The table below holds the outward shift of the neighbours and density of states near the Fermi level for 6 point defects in crystals that contain nitrogen. All values are computed with PBEsol in VASP 6.6.1.

| crystal | crystal structure | defect | mean outward shift of neighbours (Å) | DOS within 0.4 eV of the Fermi level (states/eV per atom) |
|---|---|---|---|---|
| RuMoN2 | P6_3/mmc | N vacancy, cell of 31 atoms | -0.028 | 0.672 |
| WMoN2 | P6_3/mmc | N vacancy, cell of 31 atoms | -0.015 | 0.400 |
| Hf2Ti3CN4 | R3m | N-on-C antisite, cell of 40 atoms | 0.008 | 0.337 |
| Hf3CN2 | C2/m | N-on-C antisite, cell of 24 atoms | 0.013 | 0.266 |
| La2TiMoN4 | P-6m2 | Ti-on-Mo antisite, cell of 32 atoms | 0.018 | 0.236 |
| TaNb3N4 | Cm | Nb vacancy (site 2 of 3), cell of 23 atoms | 0.133 | 0.230 |

The outward shift of the neighbours ranges from -0.028 Å for the N vacancy in RuMoN2 up to 0.133 Å for the Nb vacancy in TaNb3N4. In this table the density of states near the Fermi level runs against the outward shift of the neighbours in strict order: no crystal is out of place. Averaged over the 3 crystals that contain molybdenum, the outward shift of the neighbours is -0.008 Å. For the rest it is 0.051 Å.